# Results for point defects in crystals that contain oxygen: gap between filled and empty levels and maximum atomic spin moment

Calculations with vdW-DF-cx in SIESTA gave the gap between filled and empty levels and maximum atomic spin moment shown below for 6 point defects in crystals that contain oxygen.

```
crystal    crystal structure                                       defect  gap between filled and empty levels (eV)  max. spin moment of an atom (μB)
Li8PbO6                  R-3   Li vacancy (3-fold site), cell of 29 atoms                                      0.00                              0.14
NiSnCl2O2               Pmm2  Cl vacancy (next to 2 Ni), cell of 23 atoms                                      0.00                              1.50
MgZn2O3                I-4m2                 Zn vacancy, cell of 29 atoms                                      0.00                              0.32
Sn3PbO8                 Cmmm   Sn vacancy (site 1 of 2), cell of 23 atoms                                      0.00                              0.66
TiSiO4                   I-4                   Ag-doped, cell of 24 atoms                                      0.02                              0.17
Ta2O5                   Cmmm                                        10% N                                      0.76                              0.57
```

The extremes of maximum atomic spin moment are 1.50 μB for the Cl vacancy in NiSnCl2O2 and 0.14 μB for the Li vacancy in Li8PbO6. The data give no clear link between the gap between filled and empty levels and the maximum atomic spin moment.